### Computed Fermi velocity and density of states near the Fermi level for a set of crystals of two elements

Calculations with PBE in FLEUR supply the Fermi velocity and density of states near the Fermi level of the 19 crystals of two elements shown below. Before these calculations, the structures were relaxed with a different method, r2SCAN. The mean atomic mass is not a result of the calculations. It follows directly from the chemical formula.

| crystal | structure | mean Fermi velocity (×10⁵ m/s) | DOS within 0.2 eV of the Fermi level (states/eV per atom) | mean atomic mass (u) |
|---|---|---|---|---|
| SiC | Pmma | 7.96 | 0.203 | 20.0 |
| LiAg | Cmcm | 9.52 | 0.277 | 57.4 |
| YB2 | P6/mmm | 6.03 | 0.325 | 36.8 |
| Cu3Sb | Fm-3m | 6.50 | 0.331 | 78.1 |
| AlAg | R-3m | 9.43 | 0.343 | 67.4 |
| TaAl | Cmmm | 5.69 | 0.366 | 104.0 |
| Cu2Pt | I4/mmm | 7.88 | 0.369 | 107.4 |
| TiAg | P4/nmm | 3.86 | 0.482 | 77.9 |
| TlSe | P6_3/mmc | 5.49 | 0.512 | 141.7 |
| NbAl2 | P6/mmm | 4.22 | 0.616 | 49.0 |
| NbMo | Cmme | 6.12 | 0.656 | 94.4 |
| ZrNi | Cmcm | 3.17 | 0.668 | 75.0 |
| NbP2 | P6/mmm | 6.26 | 0.704 | 51.6 |
| AgW | Pmma | 4.33 | 0.717 | 145.9 |
| AlMo3 | Immm | 3.75 | 0.758 | 78.7 |
| NbAg | CsCl type | 3.55 | 0.884 | 100.4 |
| AgRe | CsCl type | 5.02 | 0.941 | 147.0 |
| CuPt | CsCl type | 3.12 | 1.049 | 129.3 |
| LaI2 | fluorite | 1.34 | 1.992 | 130.9 |

At the upper end of the range in Fermi velocity stands LiAg, with 9.52 ×10⁵ m/s. At the lower end stands LaI2, with 1.34 ×10⁵ m/s. Taken as a whole, the table shows a lower Fermi velocity for crystals whose density of states near the Fermi level is higher. The tendency does not hold for NbP2 and TiAg. With a density of states near the Fermi level of 0.704 states/eV per atom, NbP2 lies above TiAg at 0.482 states/eV per atom, yet the Fermi velocity of NbP2 is higher, with 6.26 ×10⁵ m/s against 3.86 ×10⁵ m/s.